Volumes per atom for crystals that contain oxygen

Calculations with PBE in VASP supplied the volumes per atom shown here for 9 crystals that contain oxygen. Only the formula is needed for the mean atomic mass, so it is not a result of the calculations.

```
crystal               mean atomic mass (u)  volume per atom (Å³)
BO3 (Cu3Au type)                      14.7                  8.01
Be3GeO (Pm-3m)                        23.1                  9.60
Ba2MgWO6 (Fm-3m)                      57.9                 13.80
CaO (I4_1md)                          28.0                 14.12
SrHg3O4 (Pm)                          94.2                 15.66
Ta3Au2AsO13 (P6/mmm)                  64.2                 16.84
Ba2TiO4 (P4/mmm)                      55.2                 19.91
InBiO (P4/nmm)                       113.3                 21.59
Sr3SnO (Pm-3m)                        79.5                 27.78
```

As a rule, though not always, the entries with a higher mean atomic mass also show a larger volume per atom. SrHg3O4 and Ba2TiO4 run against this tendency: SrHg3O4 has the higher mean atomic mass of the two (94.2 u against 55.2 u), yet its volume per atom is smaller (15.66 Å³ against 19.91 Å³). Values of volume per atom range from 8.01 Å³ for BO3 up to 27.78 Å³ for Sr3SnO. Densities calculated with PBE are usually slightly too low, since its volumes are slightly larger than measured.